Here we collect 13 crystals that contain nickel. For each, the formation energy and maximum atomic spin moment were calculated with PBE+U, using VASP 6.6.1.

\begin{tabular}{lrr}
\hline
crystal & formation energy (eV/atom) & max. spin moment of an atom (μB) \\
\hline
Eu2Ni2Sn (P4/mbm) & -0.25 & 6.75 \\
Gd2Ni7P4 (Pmn2\_1) & -0.87 & 6.89 \\
CdNi5O8 (P1) & -1.05 & 1.82 \\
LuTlNi6O8 (Pm-3) & -1.21 & 1.54 \\
Cs4K2Ni2O5 (C2/m) & -1.25 & 1.60 \\
Ni2AsO5 (I4\_1/amd) & -1.36 & 1.66 \\
CoNi3Bi4O12 (P-1) & -1.38 & 2.68 \\
Zn8CoNiO10 (Cm) & -1.65 & 2.70 \\
KNi2F7 (Cmmm) & -2.09 & 2.25 \\
LiNi2P2O8 (P2\_1/c) & -2.19 & 1.74 \\
CaNiAgF6 (P-31c) & -2.62 & 1.84 \\
LuNi2F8 (I-42m) & -2.90 & 1.97 \\
KVNiF6 (Imma) & -2.92 & 1.89 \\
\hline
\end{tabular}

If we compare the maximum atomic spin moment with the formation energy, no consistent pattern appears for these crystals. The 7 crystals that contain oxygen have a mean maximum atomic spin moment of 1.96 μB, while the others have a mean of 3.60 μB.

It is worth remembering that not all crystals considered here are known to be makeable. Calculations of this kind cannot settle that, and some exist only on paper.